The table below lists the volume per atom and density of 10 crystals of space group P-6m2, which I calculated with PBE in the unnamed code. Mean atomic mass is fixed by the formula, so it is not a result of these calculations.

```
crystal   mean atomic mass (u)  volume per atom (Å³)  density (g/cm³)
NaH2                         8                 13.08             1.06
Mg                          24                 24.30             1.66
Be8H                         8                  7.56             1.78
TiCl2F                      34                 20.67             2.77
Si2B2C                      18                  9.67             3.08
AlGa2As3                    65                 31.84             3.40
Be7Te                       24                 11.46             3.45
Cd3I2                      118                 52.92             3.71
Se                          79                 25.77             5.09
Ba2TaC2                     96                 23.29             6.84
```

- In general, a larger volume per atom goes with a higher mean atomic mass in this set, with some exceptions.
- An example against the trend: AlGa2As3 has a larger volume per atom than Ba2TaC2, 31.84 Å³ compared with 23.29 Å³, and still a lower mean atomic mass, 65 u compared with 96 u.
- The volume per atom ranges from 7.56 Å³ for Be8H to 52.92 Å³ for Cd3I2.